The table lists the work function and density of states near the Fermi level of 8 films that contain tantalum. We calculate all values with PBEsol in Quantum ESPRESSO. Before these calculations, we relax the crystal structures with PBE.

| crystal | crystal structure | film | work function (eV) | DOS within 0.2 eV of the Fermi level (states/eV per atom) |
|---|---|---|---|---|
| TiTaV3(110) | – | 8 Å, Ti at the surface | 3.784 | 1.47 |
| TaNbV3(110) | – | 8 Å, Nb at the surface | 4.053 | 1.34 |
| TaW(100) | Cmmm | 9.7 Å | 4.093 | 1.21 |
| TaV(100) | Cmmm | 9.6 Å | 3.791 | 1.10 |
| Ta3W2N5(10-10) | – | 8 Å, W at the surface | 4.601 | 0.75 |
| TaWMo(010) | Fmm2 | 9.2 Å | 4.750 | 0.74 |
| TaW2N3(10-10) | – | 8 Å, Ta at the surface | 4.333 | 0.67 |
| TaC(110) | rock salt | 14.3 Å | 4.163 | 0.38 |

The density of states near the Fermi level and the work function mostly move in opposite directions: a higher density of states near the Fermi level usually comes with a smaller work function. Ta3W2N5(10-10) does not follow this trend. Its density of states near the Fermi level is higher than that of TaC(110) (0.75 states/eV per atom against 0.38 states/eV per atom), but its work function is larger (4.601 eV against 4.163 eV).

The 3 crystals that contain vanadium have a mean work function of 3.876 eV, while the others average 4.388 eV. The work function ranges from 3.784 eV for TiTaV3(110) up to 4.750 eV for TaWMo(010).